## Computed band gaps for crystals of space group R3

The band gaps in this table rest on calculations with SCAN in VASP and cover 11 crystals of space group R3. A separate method, PBE, supplies the relaxed crystal structures used here. The formula gives the mean atomic mass directly. It is not an outcome of the calculations. The calculations leave open whether all of these crystals can be made, and some of them exist only on paper.

| crystal | mean atomic mass (u) | band gap (eV) |
|---|---|---|
| Co3PdSi4 | 49 | 0.00 |
| Co8Si3Ge5 | 57 | 0.00 |
| CoIrW3Mo3 | 136 | 0.00 |
| Co3PtSi4 | 61 | 0.00 |
| LiTaNbAgO6 | 48 | 2.56 |
| ScGaIn2O6 | 44 | 2.69 |
| KLiTa2O6 | 50 | 3.13 |
| ScGa3O6 | 35 | 3.58 |
| CrAl3O6 | 23 | 3.74 |
| ScAl2InO6 | 31 | 3.90 |
| Mg2SiSnO6 | 29 | 3.94 |

The mean band gap is 0.00 eV for the 4 crystals that contain cobalt and 3.36 eV for all other entries. A larger band gap generally goes along with a lower mean atomic mass in this table, although the trend is not strict. Compared with LiTaNbAgO6, KLiTa2O6 has a larger band gap (3.13 eV against 2.56 eV) and still a mean atomic mass that is higher (50 u against 48 u).